# Tabulated mean nearest-neighbour distance and surface energy for films with (010) faces that contain boron

The mean nearest-neighbour distance and surface energy of 14 films with (010) faces that contain boron were calculated with SevenNet-l3i5 by means of SevenNet. The values are reported in the table below.

```
crystal          crystal structure    film  mean nearest-neighbour distance (Å)  surface energy (J/m²)
AlInBSb3(010)                   Cm   8.3 Å                               2.4108                  0.357
Al2B2SbAs3(010)                 Cm   7.4 Å                               2.1967                  0.557
TaNbB2(010)                   Amm2   4.9 Å                               2.1450                  3.679
Mn2GaB(010)                 Pmn2_1  12.9 Å                               2.0846                  1.093
CoNiB(010)                    Ima2   7.4 Å                               2.0648                  3.132
Co3B(010)                     Pnma   9.8 Å                               2.0171                  2.885
NiMo2B2(010)                  Immm   4.5 Å                               2.0077                  2.524
CrWB2(010)                    Amm2   4.5 Å                               1.9838                  3.544
CoB(010)                      Cmcm  14.3 Å                               1.9661                  2.304
FeCoB2(010)                   Amm2   4.3 Å                               1.9624                  2.984
CoNiB2(010)                   Amm2   5.7 Å                               1.9349                  2.390
FeNi3B4(010)                  Amm2   5.7 Å                               1.8999                  2.208
LaBO3(010)                    Pnma  10.2 Å                               1.5815                  1.075
AlBN2(010)                      Cm   8.1 Å                               1.5741                  1.368
```

No clear relation between the mean nearest-neighbour distance and the surface energy can be discerned in this table. A mean surface energy of 0.761 J/m² is obtained for the 3 crystals that contain aluminium, as compared with 2.529 J/m² for the others.